## Results for films with (11-20) faces, work function and density of states near the Fermi level

Calculated work function and density of states near the Fermi level are given for 11 films with (11-20) faces. The calculations were done with PBE in VASP. For the structures, an earlier relaxation with PBEsol was used.

\begin{tabular}{lrrrr}
\hline
crystal & crystal structure & film & work function (eV) & DOS within 0.2 eV of the Fermi level (states/eV per atom) \\
\hline
NiPtTe2(11-20) & R3m & 5.8 Å & 4.721 & 0.7 \\
NiRu2(11-20) & P-3m1 & 6.6 Å & 4.462 & 1.4 \\
CuIr(11-20) & WC type & 6.6 Å & 4.722 & 1.2 \\
Al5Sb2As3(11-20) & – & 9 Å, Sb at the surface & 4.846 & 0.3 \\
TaNbN(11-20) & P3m1 & 7.7 Å & 3.622 & 0.6 \\
YSi2(11-20) & P6/mmm & 10.2 Å & 3.788 & 0.4 \\
NbSi2B(11-20) & R3m & 7.8 Å & 4.333 & 0.5 \\
Ta2C(11-20) & CdI2 type & 4.6 Å & 3.646 & 0.8 \\
Al2CS(11-20) & R3m & 3.4 Å & 4.651 & 0.5 \\
AlCu(11-20) & WC type & 13.8 Å & 4.109 & 0.2 \\
YB2(11-20) & P6/mmm & 8.2 Å & 3.007 & 0.4 \\
\hline
\end{tabular}

Of all entries, the density of states near the Fermi level of NiRu2(11-20) is highest (1.4 states/eV per atom). That of AlCu(11-20) is lowest (0.2 states/eV per atom). Between work function and density of states near the Fermi level, no clear connection appears in this table.